Distance to the site's neighbours and substitution energy of phosphorus-doped crystals that contain sulfur

For 8 phosphorus-doped crystals that contain sulfur, the table gives the distance to the site's neighbours and substitution energy as calculated in MACE 0.3.16 at the MACE-MPA-0 level.

| crystal | crystal structure | defect | mean distance to neighbours (Å) | substitution energy (eV) |
|---|---|---|---|---|
| CuS | P6_3/mmc | P-doped, cell of 36 atoms | 2.2064 | 0.875 |
| SiSeS | – | P-doped, sheet, cell of 36 atoms | 2.3069 | 0.972 |
| MoS2 | – | P-doped, sheet, cell of 36 atoms | 2.4408 | 1.463 |
| Pb4SeS3 | R-3m | P-doped, cell of 32 atoms | 2.9435 | 1.587 |
| ZnS | wurtzite | P-doped, cell of 36 atoms | 2.2885 | 1.602 |
| HfSeS | R3m | P-doped, cell of 24 atoms | 2.5482 | 1.865 |
| CaZrS3 | Pnma | P-doped, cell of 40 atoms | 2.5552 | 1.974 |
| SrS | rock salt | P-doped, cell of 54 atoms | 2.9934 | 2.343 |

The distance to the site's neighbours is largest for P-doped SrS, at 2.9934 Å, and smallest for P-doped CuS, at 2.2064 Å. Crystals with a larger distance to the site's neighbours mostly have a higher substitution energy as well. The tendency does not hold for P-doped MoS2 and P-doped ZnS. Although P-doped MoS2 has a larger distance to the site's neighbours (2.4408 Å against 2.2885 Å), its substitution energy of 1.463 eV is lower than the 1.602 eV of P-doped ZnS.